Crystals of three elements: minimum optical phonon frequency, product of resistivity and mean free path, maximum zone-centre phonon frequency without LO shift and mean nearest-neighbour distance

Calculated with PBEsol in VASP: minimum optical phonon frequency, product of resistivity and mean free path, maximum zone-centre phonon frequency without LO shift and mean nearest-neighbour distance for 6 crystals of three elements.

```
crystal            min. optical phonon at Γ (cm⁻¹)  resistivity × mean free path (×10⁻¹⁶ Ω m²)  max. phonon at Γ, no LO shift (cm⁻¹)  mean nearest-neighbour distance (Å)
TiCu4Ir (F-43m)                              86.21                                       11.25                                 405.3                                2.488
Al2SbP (R-3m)                               111.63                                       10.93                                 308.8                                2.613
ZrWN (P3m1)                                 136.53                                       13.32                                 561.9                                2.156
TiTaMo2 (P4/mmm)                            121.28                                        4.89                                 283.5                                2.737
Li2HgSn (F-43m)                             108.77                                       41.73                                 286.6                                2.908
HfCo2Si2 (I4/mmm)                           142.86                                       12.22                                 535.9                                2.342
```

On the whole, mean nearest-neighbour distance runs against maximum zone-centre phonon frequency without LO shift: the higher the maximum zone-centre phonon frequency without LO shift, the smaller the mean nearest-neighbour distance, with exceptions. Compare Li2HgSn and TiTaMo2. Li2HgSn has a higher maximum zone-centre phonon frequency without LO shift (286.6 cm⁻¹ vs 283.5 cm⁻¹), but its mean nearest-neighbour distance is larger: 2.908 Å vs 2.737 Å. Mean nearest-neighbour distance spans from 2.156 Å for ZrWN to 2.908 Å for Li2HgSn.